**Crystals that contain antimony: elastic constant C12, mean nearest-neighbour distance and elastic constant C11**

This record gives calculated elastic constant C12, mean nearest-neighbour distance and elastic constant C11 for 14 crystals that contain antimony. The calculations were run in MACE with MACE-MPA-0.

\begin{tabular}{lrrrr}
\hline
crystal & structure & C12 (GPa) & mean nearest-neighbour distance (Å) & C11 (GPa) \\
\hline
BaMg2Sb2 & P-3m1 & 26 & 3.026 & 72 \\
InAu9SnSb & P4mm & 97 & 2.998 & 112 \\
InSb & CsCl type & 48 & 3.286 & 33 \\
SrHfNi2Sb2 & R3m & 48 & 2.642 & 137 \\
ZrZn4Sb2As2 & P4/mmm & 36 & 2.693 & 79 \\
Rh2Sb & antifluorite & 111 & 2.609 & 221 \\
AlGa4In3Sb8 & P3m1 & 35 & 2.712 & 77 \\
PbSbAsO6 & P312 & 99 & 1.976 & 225 \\
In4SbP3 & I-42m & 50 & 2.619 & 80 \\
Ga2InSb3 & R3 & 35 & 2.710 & 78 \\
NbGe2Sb & R3m & 41 & 2.642 & 83 \\
LiSbO2 & R-3m & 86 & 2.350 & 125 \\
Li2TaSbO6 & R-3 & 57 & 2.000 & 255 \\
Be2GeSnSb4 & I-4 & 47 & 2.538 & 78 \\
\hline
\end{tabular}

As a rule, where the mean nearest-neighbour distance was larger, the elastic constant C11 was lower. The trend did not hold for InAu9SnSb compared with Be2GeSnSb4. Although InAu9SnSb had the larger mean nearest-neighbour distance (2.998 Å versus 2.538 Å), its elastic constant C11 (112 GPa) was higher than that of Be2GeSnSb4 (78 GPa).

Averaged over the 3 crystals that contain oxygen, the elastic constant C11 was 202 GPa. For the rest it was 95 GPa. The mean nearest-neighbour distance of Rh2Sb (2.609 Å) was close to that of In4SbP3 (2.619 Å), while the elastic constant C11 differed markedly, at 221 GPa and 80 GPa. The highest elastic constant C11 in the table belonged to Li2TaSbO6, at 255 GPa, and the lowest to InSb, at 33 GPa.